## Calculated change in volume per atom and distance to the site's neighbours for nickel-doped crystals

Below are 9 nickel-doped crystals. Their change in volume per atom and distance to the site's neighbours come from PBEsol calculations carried out in VASP.

```json
[
  {"crystal": "Ba2HfTiO6", "crystal structure": "Fm-3m", "defect": "Ni-doped, cell of 40 atoms", "change in volume (%)": -2.2, "mean distance to neighbours (Å)": 1.977},
  {"crystal": "ScPtSb", "crystal structure": "half-Heusler", "defect": "Ni-doped, cell of 24 atoms", "change in volume (%)": -1.4, "mean distance to neighbours (Å)": 2.663},
  {"crystal": "Al5Rh2", "crystal structure": "P6_3/mmc", "defect": "Ni-doped, cell of 28 atoms", "change in volume (%)": -1.3, "mean distance to neighbours (Å)": 2.463},
  {"crystal": "TiSi", "crystal structure": "Cmmm", "defect": "Ni-doped, cell of 32 atoms", "change in volume (%)": -1.0, "mean distance to neighbours (Å)": 2.680},
  {"crystal": "MgZnSe2", "crystal structure": "Cm", "defect": "Ni-doped, +0.8% biaxial strain in the (10-10) plane, cell of 32 atoms", "change in volume (%)": -0.5, "mean distance to neighbours (Å)": 2.385},
  {"crystal": "Cu2ZnSnSe4", "crystal structure": "I-42m", "defect": "Ni-doped, cell of 32 atoms", "change in volume (%)": -0.5, "mean distance to neighbours (Å)": 2.308},
  {"crystal": "ZnCdO2", "crystal structure": "P3m1", "defect": "Ni-doped, cell of 36 atoms", "change in volume (%)": -0.3, "mean distance to neighbours (Å)": 1.948},
  {"crystal": "Co5Pd", "crystal structure": "R32", "defect": "Ni-doped, cell of 24 atoms", "change in volume (%)": 0.0, "mean distance to neighbours (Å)": 2.510},
  {"crystal": "LiC6", "crystal structure": "P6/mmm", "defect": "Ni-doped, −3% biaxial strain in the (0001) plane, cell of 42 atoms", "change in volume (%)": 3.5, "mean distance to neighbours (Å)": 2.443}
]
```

The change in volume per atom and the distance to the site's neighbours vary here without a clear connection. The largest change in volume per atom belongs to Ni-doped LiC6, at 3.5 %. The smallest belongs to Ni-doped Ba2HfTiO6, at −2.2 %.